For this report, 12 point defects in crystals that contain nitrogen were studied. Their distance to the site's neighbours, density of states near the Fermi level, substitution energy and change in volume per atom, as calculated with PBEsol in the unnamed plane-wave code, are shown in the table.

\begin{tabular}{lrrrrrr}
\hline
crystal & crystal structure & defect & mean distance to neighbours (Å) & DOS within 0.4 eV of the Fermi level (states/eV per atom) & substitution energy (eV) & change in volume (\%) \\
\hline
Ti4C3N & Pm-3m & S-doped, cell of 32 atoms & 2.3017 & 0.270 & 2.1 & 3.334 \\
Ta4N5 & I4/m & S-doped, cell of 36 atoms & 2.4282 & 0.214 & 2.4 & 2.116 \\
Zr3InN2 & P6\_3/mmc & B-doped, cell of 36 atoms & 2.3224 & 0.446 & 2.2 & 1.322 \\
TiN & I4/mmm & F-doped, +0.75\% biaxial strain in the (001) plane, cell of 32 atoms & 2.3009 & 0.407 & -0.4 & 0.674 \\
Zr8C3N5 & Cm & B-doped, cell of 48 atoms & 2.3298 & 0.280 & 0.9 & 0.459 \\
Hf5N4 & R-3m & Zr-doped, cell of 36 atoms & 2.2783 & 0.432 & -0.1 & 0.181 \\
TaNbN2 & P-6 & O-doped, cell of 36 atoms & 2.1645 & 0.167 & -0.8 & 0.115 \\
AcN & wurtzite & C-doped, cell of 48 atoms & 2.5933 & 0.190 & 3.7 & -0.087 \\
WN & WC type & Zn-doped, cell of 36 atoms & 2.2356 & 0.464 & -0.5 & -0.135 \\
TaNb4N5 & P-6m2 & Mo-doped, cell of 40 atoms & 2.1964 & 0.104 & 1.2 & -0.374 \\
Ti2NbN3 & I4/mmm & W-doped, cell of 30 atoms & 2.1226 & 0.430 & 2.1 & -0.529 \\
ZrTaNb2N4 & P3m1 & V-doped, cell of 32 atoms & 2.1550 & 0.274 & 0.4 & -1.069 \\
\hline
\end{tabular}

As a rough trend, the change in volume per atom is larger for crystals whose distance to the site's neighbours is larger. C-doped AcN departs from this tendency: its distance to the site's neighbours is larger than that of S-doped Ti4C3N (2.5933 Å against 2.3017 Å), yet its change in volume per atom is smaller (-0.087 % against 3.334 %). Looking at the change in volume per atom, the two ends of the range are S-doped Ti4C3N with 3.334 % and V-doped ZrTaNb2N4 with -1.069 %. Here the defects carry no charge, and the energies assume that atoms are exchanged with the pure elements.